# Calculated values of formation energy, bulk modulus and elastic constant C44 for crystals that contain aluminium

We calculate the formation energy, bulk modulus and elastic constant C44 of 12 crystals that contain aluminium with MACE-MPA-0 in MACE, and the table below gives the results.

| crystal | structure | formation energy (eV/atom) | bulk modulus (GPa) | C44 (GPa) |
|---|---|---|---|---|
| AlN | zinc blende | -1.452 | 206 | 164 |
| ScAlInN3 | P3m1 | -0.907 | 205 | 99 |
| Al3Mo | I4/mmm | -0.319 | 152 | 113 |
| Y2ScAlO6 | R-3 | -3.510 | 143 | 59 |
| Nb4AlCdC2 | P-6m2 | -0.457 | 140 | 71 |
| AlGaIn2Cd2O8 | R3m | -1.843 | 140 | 30 |
| ScTi4AlN2 | P-6m2 | -1.047 | 132 | 31 |
| AlInC3N6 | R3c | -0.284 | 102 | 27 |
| La2Al8Fe | P4/mmm | -0.303 | 74 | 60 |
| La2Al8Ni | P4/mmm | -0.363 | 68 | 49 |
| Al2GaB3Sb6 | P3m1 | 0.252 | 67 | 26 |
| AlInSbN | P3m1 | -0.070 | 60 | 25 |

Crystals with a higher elastic constant C44 mostly have a higher bulk modulus as well. La2Al8Fe and AlGaIn2Cd2O8 go against this tendency. The elastic constant C44 of La2Al8Fe is higher (60 GPa against 30 GPa), yet its bulk modulus is lower (74 GPa against 140 GPa). We split the table into the 3 crystals that contain scandium and the others. The mean bulk modulus is 160 GPa for the first group and 112 GPa for the second. Y2ScAlO6 and La2Al8Fe have nearly the same elastic constant C44 (59 GPa and 60 GPa), but clearly different values of bulk modulus: 143 GPa and 74 GPa. AlN has the highest bulk modulus in the table, 206 GPa, and AlInSbN has the lowest bulk modulus, 60 GPa.